Below are elastic constant C33, elastic constant C44, bulk modulus and Poisson's ratio of 19 crystals that contain sulfur, calculated with r2SCAN+D3(BJ) using VASP.

```
crystal	structure	C33 (GPa)	C44 (GPa)	bulk modulus (GPa)	Poisson's ratio
HfSnS4	P3m1	33.3	7.8	38	0.2409
ZrSeS	P-3m1	38.7	10.6	36	0.2210
HfSeS	P3m1	37.1	10.3	37	0.2173
HfPtS4	P3m1	35.9	9.5	45	0.2467
MoTeS	P6_3mc	62.7	20.9	54	0.2087
Zr2Se3S	P-3m1	37.7	10.6	35	0.2182
WTeS	P6_3mc	62.0	21.2	55	0.1946
GaInS2	P-6m2	43.2	9.1	33	0.2584
TiSeS	P-3m1	45.9	15.1	41	0.2123
Ga4TeSeS2	P3m1	34.4	9.2	32	0.2427
TiSeS	P3m1	45.4	14.3	41	0.2184
AlSnPS	P3m1	29.8	10.9	34	0.2419
ZrSeS	P3m1	38.4	10.5	36	0.2221
Zr3SiS8	P-3m1	34.3	9.1	39	0.2397
SnSeS	P3m1	28.4	9.3	34	0.2418
BiSbS3	R3m	37.8	17.4	37	0.2476
CS2	rutile	8.9	3.6	6	0.3392
In4TeSeS2	P3m1	29.1	10.0	26	0.2538
TaMoS4	P-6m2	57.5	12.0	59	0.2525
```

The bulk modulus ranges from 6 GPa for CS2 to 59 GPa for TaMoS4. A higher bulk modulus usually goes with a higher elastic constant C33. HfSnS4 and GaInS2 go against this: HfSnS4 has the higher bulk modulus (38 GPa vs 33 GPa), yet its elastic constant C33 is lower (33.3 GPa vs 43.2 GPa). TiSeS (P3m1) 41 GPa, ZrSeS (P3m1) 36 GPa, HfSeS 37 GPa: the bulk modulus changes direction along the group.